Calculations with HSE06 in the unnamed code gave change in volume per atom, distance to the site's neighbours and maximum gap near the Fermi level for 11 point defects in crystals that contain selenium. The table collects the results.

```
crystal,crystal structure,defect,change in volume (%),mean distance to neighbours (Å),max. gap near the Fermi level (eV)
Mg2GaCuSe4,I-42m,"S-doped, cell of 40 atoms",-0.8,2.40,2.26
Al4CdP4Se,R3m,"S-doped, cell of 40 atoms",-0.6,2.48,2.35
Al4SeC2S,I-4,"Cl-doped, cell of 64 atoms",-0.3,2.56,2.20
SrYCuSe3,Cmcm,16.7% Pd,-0.1,2.58,1.73
SnPb3Se4,Pmn2_1,"Sb-doped, cell of 32 atoms",0.0,3.02,0.28
MnGa2Se4,I-4,"Cr-doped, cell of 35 atoms",0.3,2.54,1.92
Sr5TeSe4,I4/m,"As-doped, cell of 40 atoms",0.3,3.20,1.43
Ga4CdSb4Se,R3m,"Te-doped, cell of 30 atoms",1.6,2.77,0.58
Bi2SeO2,I4/mmm,25% In,2.6,2.22,1.86
ZnCu2SiSe4,Pmn2_1,"Sb-doped, cell of 32 atoms",2.9,2.64,0.61
BeSe,zinc blende,"Bi-doped, cell of 54 atoms",3.7,2.72,1.81
```

The maximum gap near the Fermi level ranges from 0.28 eV for Sb-doped SnPb3Se4 to 2.35 eV for S-doped Al4CdP4Se. A larger maximum gap near the Fermi level mostly goes with a smaller distance to the site's neighbours. This is a tendency, not a strict rule. One exception is S-doped Al4CdP4Se. Its maximum gap near the Fermi level of 2.35 eV exceeds the 1.86 eV of Bi2SeO2 with 25% In. Its distance to the site's neighbours, 2.48 Å, is nevertheless larger than the 2.22 Å of Bi2SeO2 with 25% In.